## Data memo: minimum direct gap, effective electron mass and density of crystals of four elements

Calculations with HSE06+D3 in VASP 6.6.1 gave the minimum direct gap, effective electron mass and density shown below for 7 crystals of four elements. Mean atomic mass is derived from the formula, not from the calculations.

\begin{tabular}{lrrrrr}
\hline
crystal & structure & mean atomic mass (u) & minimum direct gap (eV) & electron mass (mₑ) & density (g/cm³) \\
\hline
SiH9C3Cl & P2\_1/m & 7.8 & 7.24 & 0.5 & 1.152 \\
H4SeCN2 & P2\_12\_12 & 15.4 & 4.38 & 1.2 & 2.132 \\
H2C5S2N2 & P2\_1/c & 14.0 & 2.51 & 3.8 & 1.730 \\
Bi6Te3Se4S2 & P-1 & 134.4 & 1.56 & 0.2 & 7.339 \\
H4SeCN2 & Pnma & 15.4 & 4.24 & 1.4 & 2.095 \\
H5C5SN3 & P-1 & 9.9 & 3.10 & 2.0 & 1.519 \\
H4C9N2O & C2/m & 9.8 & 2.89 & 1.4 & 1.644 \\
\hline
\end{tabular}

The extremes of density are 7.339 g/cm³ for Bi6Te3Se4S2 and 1.152 g/cm³ for SiH9C3Cl. The mean atomic mass and the density tend to rise together. Where the mean atomic mass is higher, the density is mostly higher.

Compare H5C5SN3 and H4C9N2O. The mean atomic mass is 9.9 u for H5C5SN3 and 9.8 u for H4C9N2O, and the density is 1.519 g/cm³ for H5C5SN3 and 1.644 g/cm³ for H4C9N2O. The crystal with the higher mean atomic mass thus has the lower density, against the tendency. Volume per atom: 10.865 Å³ for H5C5SN3, 9.859 Å³ for H4C9N2O. This explains why H5C5SN3 is less dense than H4C9N2O despite its heavier atoms, as density equals mean atomic mass over volume per atom. For the 3 crystals that contain selenium, the mean density is 3.855 g/cm³, compared with 1.511 g/cm³ for the others. Whether all listed crystals can be made is not established by these calculations. Some are known only on paper.